## Computed maximum zone-centre phonon frequency without LO shift, electron–phonon coupling constant and Drude plasma energy for a set of crystals that contain copper

For 7 crystals that contain copper we collect here the maximum zone-centre phonon frequency without LO shift, electron–phonon coupling constant and Drude plasma energy, obtained from calculations with PBEsol in the unnamed plane-wave code.

```
crystal   structure  max. phonon at Γ, no LO shift (cm⁻¹)  electron–phonon coupling λ  Drude plasma energy (eV)
CuAuGe2       P-3m1                                 234.1                         0.8                     7.697
In2Cu2Au       P3m1                                 215.4                         0.3                     6.836
AlCuRh2      P4/mmm                                 316.7                         0.3                     4.792
NiCu2Pt      I4/mmm                                 253.7                         0.2                     5.901
In3Ni2Cu       Cmmm                                 247.2                         0.2                     5.504
Cu2AgPt       I-4m2                                 217.4                         0.1                     6.575
CuPd      CsCl type                                 222.8                         0.1                     5.972
```

In this set, no crystal exceeds AlCuRh2 in maximum zone-centre phonon frequency without LO shift (316.7 cm⁻¹), and none falls below In2Cu2Au (215.4 cm⁻¹). There is a general tendency for the Drude plasma energy to be lower where the maximum zone-centre phonon frequency without LO shift is higher. One exception is CuAuGe2: its maximum zone-centre phonon frequency without LO shift of 234.1 cm⁻¹ is higher than that of Cu2AgPt (217.4 cm⁻¹), but its Drude plasma energy, 7.697 eV, is higher than the 6.575 eV of Cu2AgPt.